Computed surface energy, mean nearest-neighbour distance and band gap of films that contain copper

The following data cover 10 films that contain copper. For each, the table gives the surface energy, mean nearest-neighbour distance and band gap, calculated with r2SCAN+D3(BJ)-ATM in the unnamed code.

```
crystal,crystal structure,film,surface energy (J/m²),mean nearest-neighbour distance (Å),band gap (eV)
ThCu2Si2(100),I4/mmm,4.1 Å,1.9,2.48,0.00
CuPd3Sn4(10-10),P-3m1,7.1 Å,1.2,2.62,0.00
Al2Cu(010),Cmcm,11.7 Å,1.5,2.62,0.00
Cu2Ag3(101),P4/nmm,11.2 Å,1.5,2.63,0.00
SrCu2S2(100),I4/mmm,11.2 Å,1.1,2.40,0.57
Cu2GeS3(010),Cc,11.3 Å,0.6,2.22,0.74
ScIn2Cu3O6(010),C2/m,9.8 Å,1.2,1.89,0.86
CuBSe2(110),I-42d,7.4 Å,0.4,2.10,1.31
GaCuS2(100),Pmn2_1,7.5 Å,0.5,2.22,1.57
CuScO2(11-20),R-3m,4.8 Å,1.5,1.87,2.32
```

The mean nearest-neighbour distance ranges from 1.87 Å for CuScO2(11-20) to 2.63 Å for Cu2Ag3(101). The mean nearest-neighbour distance and the band gap tend to run in opposite directions here. Where the mean nearest-neighbour distance is larger, the band gap is mostly smaller.

One exception is GaCuS2(100). Its mean nearest-neighbour distance is larger than that of ScIn2Cu3O6(010) (2.22 Å against 1.89 Å), yet its band gap is larger (1.57 eV against 0.86 eV). The mean nearest-neighbour distance hardly differs between ScIn2Cu3O6(010) and CuScO2(11-20), at 1.89 Å and 1.87 Å. Their band gaps, 0.86 eV and 2.32 eV, differ clearly.